Maximum gap near the Fermi level and maximum atomic spin moment across point defects in crystals that contain oxygen

For 10 point defects in crystals that contain oxygen we have calculated the maximum gap near the Fermi level and maximum atomic spin moment with r2SCAN+D3(BJ), and the runs were done in the unnamed plane-wave code. The results are tabulated below. The crystal structures had been relaxed beforehand with r2SCAN.

```
crystal	crystal structure	defect	max. gap near the Fermi level (eV)	max. spin moment of an atom (μB)
CO2	P3_121	Al-doped, cell of 54 atoms	6.90	0.09
Sr3As2O8	R-3m	Ge-doped, cell of 26 atoms	4.76	0.22
YScSi2O7	C2	Li interstitial, cell of 34 atoms	5.41	0.36
KBe2BO3F2	R32	N-doped, cell of 36 atoms	3.95	0.42
Si3GeO8	C2	Sb-doped, cell of 48 atoms	2.31	0.20
Hf2TiVO8	Cm	O vacancy (next to 2 Hf and 1 V), cell of 35 atoms	1.93	1.09
Mg2Al3GaO8	R-3m	Al vacancy, cell of 27 atoms	4.05	0.49
LaNbO4	I4_1/a	12.5% Hf	4.49	0.12
YScSiO5	C2	Cl-doped, cell of 32 atoms	4.50	0.28
MgGeSnO5	Amm2	N-doped, cell of 48 atoms	2.01	0.67
```

By and large, the maximum gap near the Fermi level falls as the maximum atomic spin moment rises. Crystals whose maximum atomic spin moment is larger tend to have a maximum gap near the Fermi level that is smaller. The Li interstitial in YScSi2O7 goes against this: its maximum atomic spin moment is larger than that of Sb-doped Si3GeO8 (0.36 μB against 0.20 μB), yet its maximum gap near the Fermi level is larger (5.41 eV against 2.31 eV). Maximum gap near the Fermi level runs from 1.93 eV for the O vacancy in Hf2TiVO8 up to 6.90 eV for Al-doped CO2.